For this report, 11 crystals of three elements were studied. Their volume per atom and density, as calculated with PBEsol in VASP, are shown in the table. The column with the mean atomic mass follows from the formula alone and is not a calculated result.

| crystal | volume per atom (Å³) | density (g/cm³) | mean atomic mass (u) |
|---|---|---|---|
| Fe3Co3Ni2 (P2/m) | 10.69 | 8.96 | 57.72 |
| TaNbCo4 (Pmma) | 12.18 | 11.58 | 84.93 |
| CaCu4As2 (R-3m) | 15.51 | 6.79 | 63.44 |
| LiGa2Ni (Heusler) | 12.37 | 6.88 | 51.27 |
| Na5Cd2As3 (I4/mmm) | 23.30 | 4.02 | 56.45 |
| BiClF2 (P4/mmm) | 27.33 | 4.29 | 70.61 |
| B4AsP3 (R3m) | 12.06 | 3.63 | 26.39 |
| NiAu3Sn4 (Pmma) | 20.93 | 11.15 | 140.56 |
| Ni3Cu3Si2 (Pmm2) | 10.91 | 8.04 | 52.86 |
| CoHO2 (Cmcm) | 7.50 | 5.09 | 22.98 |
| TiMnO4 (Cmmm) | 9.76 | 4.73 | 27.80 |

BiClF2 has the largest volume per atom in the table (27.33 Å³), while the smallest volume per atom belongs to CoHO2 (7.50 Å³). On the whole, the mean atomic mass tends to be higher where the volume per atom is larger. Na5Cd2As3 and TaNbCo4 go against this tendency. Na5Cd2As3 has the larger volume per atom of the two (23.30 Å³ against 12.18 Å³), but its mean atomic mass (56.45 u) is lower than that of TaNbCo4 (84.93 u). With 12.18 Å³ and 12.06 Å³, TaNbCo4 and B4AsP3 are very close in volume per atom. Their mean atomic mass, however, is 84.93 u for TaNbCo4 and 26.39 u for B4AsP3. For the crystals that contain cobalt, 3 in total, the mean volume per atom is 10.12 Å³. For the rest it is 16.52 Å³.